**Gap between filled and empty levels and defect formation energy for a set of point defects in crystals that contain yttrium**

The table lists the gap between filled and empty levels and defect formation energy of 11 point defects in crystals that contain yttrium, calculated with PBEsol in Quantum ESPRESSO.

| crystal | crystal structure | defect | gap between filled and empty levels (eV) | defect formation energy (eV) |
|---|---|---|---|---|
| YNbO4 | P2_1 | Nb vacancy, cell of 23 atoms | 0.9 | 13.9 |
| YScInN3 | P3m1 | Li interstitial, cell of 25 atoms | 0.0 | 2.4 |
| YAlIn2O6 | R3 | In-on-Y antisite, cell of 40 atoms | 2.3 | 4.8 |
| Y2GaN3 | P3m1 | Y-on-Ga antisite (site 2 of 2), cell of 36 atoms | 1.0 | -3.7 |
| Y2Sc2InN5 | C2/m | Sc-on-Y antisite, cell of 30 atoms | 0.7 | -0.3 |
| YNiBi | half-Heusler | N interstitial, cell of 25 atoms | 0.0 | 1.4 |
| La4Y2O9 | C2/m | O vacancy (site 5 of 5), cell of 29 atoms | 0.6 | 6.0 |
| LaYO3 | P3m1 | La vacancy, +2% biaxial strain in the (0001) plane, cell of 29 atoms | 0.0 | 12.6 |
| YAgO2 | P6_3/mmc | Ag vacancy, cell of 31 atoms | 0.0 | 1.8 |
| Y2HfTiO7 | Cm | Li interstitial, cell of 34 atoms | 0.1 | 0.3 |
| LaYCl6 | P-6 | Li interstitial, cell of 25 atoms | 0.0 | 0.0 |

The 3 crystals that contain indium have a mean gap between filled and empty levels of 1.0 eV, compared with 0.3 eV for the others. There is no obvious connection here between the gap between filled and empty levels and the defect formation energy. These are neutral defects, and the stated energies correspond to exchanging atoms with the pure elements.